## Density, lattice parameter a and formation energy for a set of crystals with the spinel structure that contain selenium

Consider 17 crystals with the spinel structure that contain selenium. For each of them, density, lattice parameter a and formation energy were calculated with PBEsol, using VASP, and the results are collected in the table.

```
crystal   density (g/cm³)  a (Å)  formation energy (eV/atom)
FeNi2Se4             6.95   9.78                       −0.30
CuRh2Se4             7.27  10.23                       −0.40
Cr2CuSe4             6.01  10.22                       −0.45
Cr2CdSe4             5.79  10.69                       −0.50
In2CdSe4             5.93  11.38                       −0.52
V2CuSe4              5.91  10.27                       −0.56
V2CdSe4              5.69  10.74                       −0.57
CaMn2Se4             4.58  11.06                       −0.66
Mg2SiSe4             4.24  10.72                       −0.78
MgAl2Se4             4.23  10.73                       −0.96
Zr2AuSe4             6.84  11.05                       −1.01
Zr2CuSe4             5.94  10.79                       −1.12
LiTi2Se4             4.77  10.53                       −1.15
Sc2ZnSe4             4.82  10.91                       −1.40
Lu2CdSe4             6.89  11.45                       −1.47
Y2ZnSe4              5.07  11.35                       −1.50
MgSc2Se4             4.18  11.10                       −1.57
```

As a rule, though not without exceptions, a higher formation energy goes with a smaller lattice parameter a in this table. Compare In2CdSe4 with LiTi2Se4. With −0.52 eV/atom against −1.15 eV/atom, In2CdSe4 has the higher formation energy, and still its lattice parameter a is larger: 11.38 Å against 10.53 Å. At the top of the range stands Lu2CdSe4, with a lattice parameter a of 11.45 Å. At the bottom stands FeNi2Se4, with 9.78 Å. Splitting the table helps. For the 4 crystals that contain copper, the mean lattice parameter a is 10.38 Å, and for the remaining ones it is 10.88 Å.